Below are 7 crystals of four elements. Their minimum optical phonon frequency and mean nearest-neighbour distance were calculated using PET-MAD-S 1.6 as implemented in UPET. The mean atomic mass column is derived from the formula and is not a result of the runs.

```
crystal     structure  mean atomic mass (u)  min. optical phonon at Γ (cm⁻¹)  mean nearest-neighbour distance (Å)
Al2Ga2SbN3         Pm                  44.6                            88.36                                1.972
HfSiCN             Cm                  58.1                            44.80                                1.982
Sc3AlGa2N6       C2/m                  32.1                            24.94                                2.063
Zr4HfV2N7          Cm                  53.1                            95.42                                2.157
Ge4As2IBr          Cm                  80.9                           -66.69                                2.732
GeSb2P2I2         R3m                  90.3                           -41.80                                2.806
CsSnI2Cl         Pmmm                 108.2                           -82.50                                3.197
```

The minimum optical phonon frequency ranges from -82.50 cm⁻¹ for CsSnI2Cl to 95.42 cm⁻¹ for Zr4HfV2N7. On the whole, the mean nearest-neighbour distance is smaller where the minimum optical phonon frequency is higher. Compare Zr4HfV2N7 and HfSiCN: 95.42 cm⁻¹ against 44.80 cm⁻¹ for the minimum optical phonon frequency, but 2.157 Å against 1.982 Å for the mean nearest-neighbour distance, so the mean nearest-neighbour distance of Zr4HfV2N7 is larger despite its higher minimum optical phonon frequency. Of the crystals listed, 3 contain iodine. Their mean minimum optical phonon frequency is -63.66 cm⁻¹, compared with 63.38 cm⁻¹ for the rest.

Any imaginary phonon frequency is listed here as a negative number, and its presence means that this form of the structure is not stable.